**Films with (0001) faces: mean nearest-neighbour distance and surface energy**

Listed below are the mean nearest-neighbour distance and surface energy of 19 films with (0001) faces. All values were obtained from PBEsol calculations in VASP 6.6.1.

```
crystal        crystal structure    film  mean nearest-neighbour distance (Å)  surface energy (J/m²)
Cu(0001)                P6_3/mmc   6.2 Å                               2.4978                  1.625
MgCd3(0001)             P6_3/mmc   5.0 Å                               3.0670                  0.557
Zr3C2(0001)                 R-3c   8.0 Å                               2.2437                  1.195
Gd2O3(0001)                 R-3c  10.1 Å                               2.1947                  1.370
LaAu3(0001)             P6_3/mmc   4.7 Å                               2.9831                  1.097
Sn3N4(0001)               P6_3/m   3.4 Å                               2.0161                  0.901
Li3Ag(0001)             P6_3/mmc   9.3 Å                               2.7308                  0.673
Na3Bi(0001)             P6_3/mmc   9.6 Å                               3.1436                  0.265
In3Ni2(0001)               P-3m1   5.3 Å                               2.6518                  1.155
VSi2(0001)                P6_222  10.5 Å                               2.4657                  2.423
LiZn3(0001)             P6_3/mmc   4.3 Å                               2.6327                  0.888
Sb(0001)                    R-3m  11.1 Å                               2.9227                  0.288
Li2MgPb(0001)           P6_3/mmc   4.3 Å                               2.7693                  0.420
Mg3Ag(0001)             P6_3/mmc   9.7 Å                               2.9288                  0.797
LiNbO3(0001)                 R-3  18.9 Å                               1.9260                  0.279
Ag(0001)                    R-3m  21.0 Å                               2.8557                  0.991
Ti3Ag(0001)             P6_3/mmc   7.2 Å                               2.7825                  1.903
Pd(0001)                     hcp  13.7 Å                               2.7194                  1.573
Zr(0001)                  P6/mmm  14.5 Å                               2.9503                  2.188
```

No clear relation between the surface energy and the mean nearest-neighbour distance is apparent in this table. With surface energy values of 0.901 J/m² and 0.888 J/m², Sn3N4(0001) and LiZn3(0001) are nearly identical in this respect, yet their mean nearest-neighbour distance values, 2.0161 Å and 2.6327 Å, differ clearly.

A mean surface energy of 0.565 J/m² is found for the 4 crystals that contain lithium, and one of 1.222 J/m² for the rest. Among the listed crystals, the surface energy is highest for VSi2(0001) (2.423 J/m²) and lowest for Na3Bi(0001) (0.265 J/m²).